This record gives calculated lattice parameter c and density for 12 crystals of space group I4_1/amd that contain selenium. The calculations were run in VASP 6.6.1 with r2SCAN.

```
crystal,c (Å),density (g/cm³)
LiScSe2,11.140,4.3
YVSe4,7.575,4.5
ZrSiSe4,7.832,4.8
TiSe2,10.676,4.9
ZrSe2,11.367,5.1
LiSbSe2,11.466,5.2
LiInSe2,11.157,5.3
LuVSe4,7.545,5.6
HfTiSe4,7.919,5.8
HfSiSe4,7.836,5.9
InCuSe2,10.905,6.8
InAgSe2,11.475,7.0
```

The density did not follow the lattice parameter c in any evident way. A pair with almost equal lattice parameter c but distinct density was ZrSiSe4 and HfSiSe4: 7.832 Å and 7.836 Å, against 4.8 g/cm³ and 5.9 g/cm³.